# Change in volume per atom and distance to the site's neighbours across lead-doped crystals

The numbers below are calculated, not measured: change in volume per atom and distance to the site's neighbours for 8 lead-doped crystals, obtained with EAM in LAMMPS 22 Jul 2025.

\begin{tabular}{lrrrr}
\hline
crystal & crystal structure & defect & change in volume (\%) & mean distance to neighbours (Å) \\
\hline
Mg & hcp & Pb-doped, cell of 36 atoms & 0.461 & 3.2220 \\
W & bcc & Pb-doped, cell of 54 atoms & 1.692 & 2.8581 \\
PdPt & R-3m & Pb-doped, cell of 32 atoms & 2.579 & 2.8876 \\
Ag & fcc & Pb-doped, cell of 27 atoms & 2.664 & 2.9733 \\
Au4Pt & R-3m & Pb-doped, cell of 35 atoms & 2.765 & 3.0149 \\
Pt & fcc & Pb-doped, cell of 27 atoms & 2.997 & 2.8925 \\
Al & P6\_3/mmc & Pb-doped, cell of 36 atoms & 3.230 & 3.0084 \\
Al5Cu & P-3m1 & Pb-doped, cell of 24 atoms & 4.210 & 2.9163 \\
\hline
\end{tabular}

If you sort by distance to the site's neighbours, Pb-doped Mg comes out on top with 3.2220 Å and Pb-doped W at the bottom with 2.8581 Å. There is no clear trend linking change in volume per atom and distance to the site's neighbours among the entries here.